### Numerical results for crystals of space group I-4m2: volume per atom and maximum zone-centre phonon frequency without LO shift

The following table holds the volume per atom and maximum zone-centre phonon frequency without LO shift of 14 crystals of space group I-4m2. The values come from calculations in GPAW with PBE.

| crystal | volume per atom (Å³) | max. phonon at Γ, no LO shift (cm⁻¹) |
|---|---|---|
| AlIn2Sb3 | 33.906 | 296.4 |
| CeCuAgGe2 | 19.281 | 252.0 |
| LaTi2TaO8 | 13.432 | 839.4 |
| Zn2HgTe2Se | 29.539 | 181.5 |
| Al3Sb2As | 27.801 | 342.3 |
| Cd2HgTe2Se | 33.959 | 153.7 |
| Ti3Pt3SiGe2 | 17.629 | 320.8 |
| In3As2N | 24.224 | 369.1 |
| In3SbAs2 | 31.555 | 195.6 |
| Si2Ge | 21.546 | 468.5 |
| Al2InAs2N | 19.648 | 428.8 |
| In2TlP3 | 26.963 | 303.2 |
| GaIn2As3 | 27.545 | 235.0 |
| RbZn2AsS | 27.764 | 319.2 |

The volume per atom ranges from 13.432 Å³ for LaTi2TaO8 to 33.959 Å³ for Cd2HgTe2Se. Crystals with a larger volume per atom tend to have a lower maximum zone-centre phonon frequency without LO shift. Compared with CeCuAgGe2, Al3Sb2As has a larger volume per atom (27.801 Å³ against 19.281 Å³) but a maximum zone-centre phonon frequency without LO shift that is higher (342.3 cm⁻¹ against 252.0 cm⁻¹). This pair runs against the tendency. Si2Ge and Ti3Pt3SiGe2 form another exception. Of the two, Si2Ge has the larger volume per atom, 21.546 Å³ against 17.629 Å³, but its maximum zone-centre phonon frequency without LO shift of 468.5 cm⁻¹ is higher than the 320.8 cm⁻¹ of Ti3Pt3SiGe2. Averaged over the 3 crystals that contain germanium, the volume per atom is 19.485 Å³. For the remaining crystals it is 26.940 Å³.